## Calculated formation energy, electron mean free path at 300 K and density of crystals that contain ruthenium

With r2SCAN in the unnamed plane-wave code, the formation energy, electron mean free path at 300 K and density were calculated for 11 crystals that contain ruthenium. The table collects the results.

| crystal | structure | formation energy (eV/atom) | electron mean free path at 300 K (nm) | density (g/cm³) |
|---|---|---|---|---|
| Al3CuRu2 | P4/mmm | −0.6378 | 18.7 | 7.269 |
| Al3CuRu2 | Cmmm | −0.6701 | 14.4 | 7.319 |
| Al3NiRu2 | P4/mmm | −0.7338 | 11.8 | 7.378 |
| V3Ru | Cmcm | −0.3414 | 11.5 | 8.011 |
| Ti3Ru2W | P4/mmm | −0.5415 | 10.3 | 9.836 |
| PtRu2 | Immm | 0.0085 | 7.5 | 15.594 |
| Pt3Ru3W2 | P-6m2 | −0.1752 | 6.1 | 17.911 |
| NiRu5 | P-6m2 | 0.0612 | 5.7 | 11.922 |
| TaRu3 | Cu3Au type | −0.2012 | 5.0 | 13.851 |
| TaRuWMo | F-43m | −0.1167 | 2.8 | 14.890 |
| PtRu | WC type | 0.1336 | 2.7 | 17.047 |

Of all entries, Al3CuRu2 (P4/mmm) has the longest electron mean free path at 300 K (18.7 nm) and PtRu the shortest (2.7 nm). Sorting by formation energy brings out a trend: the electron mean free path at 300 K is mostly shorter where the formation energy is higher, even if not in every case. For PtRu2 and TaRu3 the tendency is reversed: formation energy 0.0085 eV/atom against −0.2012 eV/atom, electron mean free path at 300 K 7.5 nm against 5.0 nm, so PtRu2 has the higher formation energy but the longer electron mean free path at 300 K.